For 20 crystals of three elements, the minimum direct gaps were obtained from PBE0@PBE calculations in GPAW and are collected in the following table. The crystal structures had been relaxed beforehand with r2SCAN. The mean atomic mass was obtained from the formula and not from the calculations.

| crystal | minimum direct gap (eV) | mean atomic mass (u) |
|---|---|---|
| Zn2CdO3 (Cm) | 2.52 | 49 |
| YNbO4 (P2/c) | 6.51 | 41 |
| Ge2SnO6 (C222) | 5.18 | 40 |
| KLi2Sb (Heusler) | 2.97 | 44 |
| GeSn3O8 (Pmmm) | 3.30 | 46 |
| KMgAs (P4/nmm) | 2.62 | 46 |
| HfSn3O8 (C222) | 5.02 | 55 |
| GaAlAs2 (R3m) | 2.24 | 62 |
| AlNO4 (P3_121) | 8.78 | 17 |
| Si2SnO6 (C222) | 5.98 | 30 |
| ZrHfO4 (P2_1/c) | 6.40 | 56 |
| Ga4As3P (Amm2) | 2.25 | 67 |
| GeSnO4 (P-42_1m) | 3.61 | 43 |
| B3SbAs2 (Imm2) | 2.70 | 51 |
| Sn2TeS3 (C2) | 3.01 | 77 |
| LiInSe2 (I-42d) | 3.14 | 70 |
| In2Ge2O7 (Fd-3m) | 3.82 | 44 |
| SrMgS2 (P4/mmm) | 3.22 | 44 |
| Li3ICl2 (I4/mmm) | 6.71 | 36 |
| ZnSnP2 (I-42d) | 2.22 | 62 |

Among the crystals considered, AlNO4 has the largest minimum direct gap, at 8.78 eV, while the smallest minimum direct gap, 2.22 eV, is obtained for ZnSnP2. Crystals with a larger minimum direct gap tend to have a lower mean atomic mass. A deviation is observed for ZrHfO4 compared with KLi2Sb. Its minimum direct gap is larger (6.40 eV against 2.97 eV), but its mean atomic mass (56 u) is higher than that of KLi2Sb (44 u).